# Crystals of space group Pm that contain phosphorus: calculated band gaps

Listed below are the band gaps of 9 crystals of space group Pm that contain phosphorus, as calculated using MS2 and the GPAW code. All structures used here were relaxed beforehand with PBEsol. Only the mean atomic mass is taken directly from the formula rather than from the calculations.

```
crystal	mean atomic mass (u)	band gap (eV)
In2AsP	84	0.44
Ga3In3As4P2	76	0.49
AlGaIn3As2P3	68	0.61
Al2GaIn2As2P3	60	1.10
AlGa7Sb2P6	59	0.47
Al3GaInAs2P3	51	1.38
Al8As5P3	43	1.66
Al2Ga2PN3	33	0.59
Al2B2PN3	19	1.62
```

The data indicate an inverse tendency: where the band gap is larger, the mean atomic mass is mostly lower. An exception is AlGaIn3As2P3: its band gap (0.61 eV) is larger than that of AlGa7Sb2P6 (0.47 eV), yet its mean atomic mass (68 u) is higher than that of AlGa7Sb2P6 (59 u).

A further exception is found for Al2GaIn2As2P3 and Al2Ga2PN3. Although Al2GaIn2As2P3 has the larger band gap (1.10 eV against 0.59 eV), its mean atomic mass is higher than that of Al2Ga2PN3 (60 u against 33 u). Of all entries, Al8As5P3 shows the largest band gap, 1.66 eV, and In2AsP the smallest, 0.44 eV.